I used SevenNet 0.13.0 with SevenNet-0 to calculate the maximum zone-centre phonon frequency without LO shift, Young's modulus and elastic constant C33 for 10 crystals that contain phosphorus. The table gives the values I obtained.

```
crystal              max. phonon at Γ, no LO shift (cm⁻¹)  Young's modulus (GPa)  C33 (GPa)
Nb4BP2C (P-3m1)                                     501.8                  190.5     316.49
Zr4Hf2P5C (P3m1)                                    427.1                  171.4     191.73
Al4Bi2SbP (P3m1)                                    404.0                   43.4      83.72
Al2Ga4As3P3 (P-4m2)                                 374.3                   83.2     111.73
GaAlP2 (R3m)                                        374.3                   78.2     126.41
In6AsP5 (P3m1)                                      316.0                   71.3      85.02
InP (wurtzite)                                      312.9                   76.2      87.40
In7Sb2P5 (R3m)                                      311.0                   41.9      74.16
LaLuPCl (R3m)                                       301.9                   60.2      73.32
Zn2PBr (P-6m2)                                      214.0                   45.5      99.05
```

Crystals with a higher Young's modulus mostly have a higher elastic constant C33 as well, though this is a tendency and not a strict rule. For In6AsP5 and Zn2PBr, the relation is reversed. The Young's modulus of In6AsP5 is higher (71.3 GPa against 45.5 GPa), but its elastic constant C33 is lower (85.02 GPa against 99.05 GPa).